The following table gives calculated values of net spin moments per atom for 12 crystals that contain yttrium. The calculations were carried out in GPAW 26.7.0 at the PBEsol level. The structures used here were not relaxed in the present calculations but had previously been relaxed with PBE. The mean atomic mass in the table is not a result of the calculations but follows directly from the chemical formula.

| crystal | mean atomic mass (u) | net moment per atom (μB) |
|---|---|---|
| YMn6Sn6 (P6/mmm) | 87 | 1.00 |
| YMn6Ge2Sn4 (P6/mmm) | 80 | 0.94 |
| YMn6Ge4Sn2 (P-6m2) | 73 | 0.92 |
| YMn6SiGe2Sn3 (P-6m2) | 73 | 0.92 |
| YMn6Ge5Sn (P-6m2) | 69 | 0.90 |
| YMn6Si2Ge2Sn2 (P6/mmm) | 66 | 0.89 |
| YMn6Ge6 (P6/mmm) | 66 | 0.88 |
| YHfFe2Co2 (Imm2) | 83 | 0.83 |
| YMn6Si4Ge2 (P6/mmm) | 52 | 0.82 |
| YZrFe2Co2 (Imm2) | 68 | 0.81 |
| Y2MnNiO6 (P-6m2) | 39 | 0.38 |
| YTiAl2O6 (P-3m1) | 29 | 0.10 |

The mean atomic mass and the net spin moment per atom broadly rise together: crystals whose mean atomic mass is higher usually also have a larger net spin moment per atom. One pair that departs from this trend is YHfFe2Co2 and YMn6Ge5Sn. Although the mean atomic mass of YHfFe2Co2 is higher (83 u compared with 69 u), its net spin moment per atom of 0.83 μB is smaller than the 0.90 μB found for YMn6Ge5Sn. At the upper end of the net spin moment per atom values stands YMn6Sn6 with 1.00 μB, and at the lower end stands YTiAl2O6 with 0.10 μB. Averaged over the 6 crystals that contain tin, the net spin moment per atom comes to 0.93 μB, compared with 0.64 μB for the others.

These results say nothing about whether all of the crystals can be made, and some of them have so far existed only on paper.